This table holds mean nearest-neighbour distance, net spin moment per atom and surface energy of 7 films with (10-10) faces that contain nickel, all worked out by calculation in the unnamed code with PBEsol.

| crystal | crystal structure | film | mean nearest-neighbour distance (Å) | net moment per atom (μB) | surface energy (J/m²) |
|---|---|---|---|---|---|
| FeNi(10-10) | R-3m | 4.3 Å | 2.37 | 1.76 | 2.6 |
| FeCo8Ni3(10-10) | P-31m | 7.4 Å | 2.36 | 1.53 | 2.9 |
| Co3Ni2Ir(10-10) | P-3m1 | 4.4 Å | 2.36 | 1.17 | 2.7 |
| Ni(10-10) | hcp | 12.7 Å | 2.41 | 0.66 | 2.4 |
| NiPd(10-10) | R-3m | 5.4 Å | 2.48 | 0.58 | 2.1 |
| InNi3(10-10) | P6_3/mmc | 9.1 Å | 2.46 | 0.16 | 1.5 |
| Ni2Cu7(10-10) | P-31m | 3.7 Å | 2.38 | 0.11 | 2.2 |

At the top of the range in net spin moment per atom stands FeNi(10-10), with 1.76 μB. At the bottom stands Ni2Cu7(10-10), with 0.11 μB. As a rule, though with exceptions, a crystal with a higher surface energy here also has a larger net spin moment per atom. One exception: FeCo8Ni3(10-10) has a higher surface energy than FeNi(10-10), 2.9 J/m² against 2.6 J/m², but a smaller net spin moment per atom, 1.53 μB against 1.76 μB.